### Distance to the site's neighbours and change in volume per atom of molybdenum-doped crystals

Listed are 14 molybdenum-doped crystals and their distance to the site's neighbours and change in volume per atom. The calculations used r2SCAN+D3(BJ) and were carried out in the unnamed plane-wave code.

```
crystal    crystal structure                      defect  mean distance to neighbours (Å)  change in volume (%)
LaYNb2O8                  C2  Mo-doped, cell of 24 atoms                           1.8611                  -0.2
YTaO4                   C2/c  Mo-doped, cell of 24 atoms                           1.8736                  -0.1
NbGaO4                  P2/c  Mo-doped, cell of 48 atoms                           1.9762                  -0.1
Ba2LaTaO6                R-3  Mo-doped, cell of 40 atoms                           1.9779                  -0.5
BaTiO3                  Amm2  Mo-doped, cell of 40 atoms                           2.0182                  -0.3
HfTaNbC3                I4mm  Mo-doped, cell of 30 atoms                           2.2640                  -0.4
GaP              zinc blende  Mo-doped, cell of 32 atoms                           2.3435                   0.3
Cu3PSe4                I-42m  Mo-doped, cell of 40 atoms                           2.3883                   0.8
AlP              zinc blende  Mo-doped, cell of 54 atoms                           2.3986                   0.2
W2Se3S                  P3m1  Mo-doped, cell of 24 atoms                           2.4757                   0.1
NbS3                     P-1  Mo-doped, cell of 32 atoms                           2.5066                  -1.3
TiRu               CsCl type  Mo-doped, cell of 32 atoms                           2.6463                   0.0
Nb3Ru                 P4/mmm  Mo-doped, cell of 32 atoms                           2.7503                  -0.4
Ta2Si                 I4/mcm  Mo-doped, cell of 24 atoms                           2.9912                  -0.6
```

Knowing the change in volume per atom of a crystal here says little about its distance to the site's neighbours. The mean change in volume per atom is 0.4 % for the 3 crystals that contain phosphorus and -0.3 % for all others.